### Crystals that contain ruthenium, calculated density and volume per atom

I calculated the density and volume per atom for 17 crystals that contain ruthenium with r2SCAN+rVV10, using VASP, and list the results below. Unlike the other columns, the mean atomic mass is fixed by the formula.

\begin{tabular}{lrrr}
\hline
crystal & mean atomic mass (u) & density (g/cm³) & volume per atom (Å³) \\
\hline
Ru4Si3C (R3) & 63 & 8.3 & 12.5 \\
V3Ru (Cmcm) & 63 & 8.0 & 13.1 \\
Ru4Si3Ge (R3) & 70 & 8.8 & 13.3 \\
Ru2SiGe (P2\_1) & 76 & 9.2 & 13.6 \\
Ba3CaRu2O9 (P-3m1) & 53 & 6.5 & 13.7 \\
IrRu (P4/mmm) & 147 & 17.6 & 13.8 \\
Ru4Si3Sn (R3) & 76 & 8.9 & 14.1 \\
HfAlIrRu (F-43m) & 125 & 13.7 & 15.1 \\
AgRu (WC type) & 104 & 11.4 & 15.2 \\
AgRu (Pmmn) & 104 & 11.4 & 15.2 \\
ScRuGe (P-62m) & 73 & 7.5 & 16.1 \\
HfInIrRu (F-43m) & 147 & 14.7 & 16.5 \\
HfTlIrRu (F-43m) & 169 & 16.6 & 16.9 \\
Zr3Ni2RuSi3 (P3m1) & 64 & 6.3 & 17.0 \\
BaRu2As2 (I4/mmm) & 98 & 7.7 & 21.2 \\
RuSe4 (C2/m) & 83 & 6.5 & 21.2 \\
CeRu4Sb12 (Im-3) & 118 & 8.3 & 23.6 \\
\hline
\end{tabular}

- At the top end of density is IrRu with 17.6 g/cm³. At the bottom end is Zr3Ni2RuSi3 with 6.3 g/cm³.
- Where the density is higher, the mean atomic mass tends to be higher too.
- Ru4Si3C goes against this. Its density is higher than that of RuSe4 (8.3 g/cm³ against 6.5 g/cm³), yet its mean atomic mass is lower (63 u against 83 u).
- I attribute the lower density of RuSe4 to the room its atoms take up: the volume per atom is 21.2 Å³ for RuSe4 and 12.5 Å³ for Ru4Si3C. Density is the mean atomic mass over the volume per atom, so this difference outweighs the heavier atoms of RuSe4.
- Another case I noted: the density of Ru4Si3Ge is higher than that of BaRu2As2 (8.8 g/cm³ and 7.7 g/cm³), while its mean atomic mass, at 70 u, is lower than the 98 u I obtained for BaRu2As2.
- Density depends only on the mean atomic mass and the volume per atom. BaRu2As2 has the heavier atoms, but each takes up 21.2 Å³ against 13.3 Å³ in Ru4Si3Ge, and that is enough to make BaRu2As2 the less dense crystal.
- Taking only the 4 crystals that contain iridium, the mean density is 15.7 g/cm³, compared with 8.4 g/cm³ for all other entries.

These results say nothing about whether each crystal can actually be made. Some of them exist only on paper.